Calculated maximum atomic spin moment and maximum gap near the Fermi level of point defects in crystals that contain oxygen

The table below lists the maximum atomic spin moment and maximum gap near the Fermi level of 12 point defects in crystals that contain oxygen. All values were calculated with AM05 in SIESTA 5.4.2. Lattice and atomic positions were taken from an earlier relaxation carried out with r2SCAN.

\begin{tabular}{lrrrr}
\hline
crystal & crystal structure & defect & max. spin moment of an atom (μB) & max. gap near the Fermi level (eV) \\
\hline
Si2N2O & Cmc2\_1 & N vacancy, cell of 29 atoms & 0.3 & 1.84 \\
NaLaZr2O6 & Imm2 & N-doped, cell of 30 atoms & 0.8 & 2.26 \\
MgZnSiO4 & Cm & Ga-doped, cell of 28 atoms & 0.6 & 2.18 \\
TiVO3 & R3c & Mn-doped, cell of 40 atoms & 4.2 & 0.26 \\
TiZnO3 & R-3 & Zn vacancy, cell of 39 atoms & 0.1 & 3.10 \\
CsClO3 & P2\_1/m & 25\% Se & 0.2 & 4.67 \\
LuScSi2O7 & C2 & Lu interstitial, cell of 34 atoms & 0.2 & 3.59 \\
La2Ti2O7 & Cmc2\_1 & V-doped, cell of 44 atoms & 0.8 & 2.16 \\
Hf2SiGeO8 & I-4 & La-doped, cell of 24 atoms & 0.2 & 4.04 \\
MgO & rock salt & As-doped, cell of 54 atoms & 0.4 & 3.47 \\
ZnGeO3 & R-3 & Cu-doped, cell of 40 atoms & 0.6 & 1.42 \\
AlGa3O6 & R3 & Zn-doped, cell of 40 atoms & 0.1 & 3.24 \\
\hline
\end{tabular}

Crystals with a larger maximum gap near the Fermi level tend to have a smaller maximum atomic spin moment. The tendency does not hold for N-doped NaLaZr2O6 compared with the N vacancy in Si2N2O. With 2.26 eV its maximum gap near the Fermi level is larger than the 1.84 eV of the N vacancy in Si2N2O, while its maximum atomic spin moment of 0.8 μB is larger than 0.3 μB. The comparison of CsClO3 with 25% Se with the Zn vacancy in TiZnO3 shows yet another exception of the same kind. With 4.67 eV, CsClO3 with 25% Se has the larger maximum gap near the Fermi level (against 3.10 eV for the Zn vacancy in TiZnO3), and still its maximum atomic spin moment, 0.2 μB, is larger than the 0.1 μB obtained for the Zn vacancy in TiZnO3. Averaged over the 3 crystals that contain titanium, the maximum gap near the Fermi level is 1.84 eV, and over the remaining ones it is 2.97 eV. The maximum gap near the Fermi level spans from 0.26 eV for Mn-doped TiVO3 to 4.67 eV for CsClO3 with 25% Se.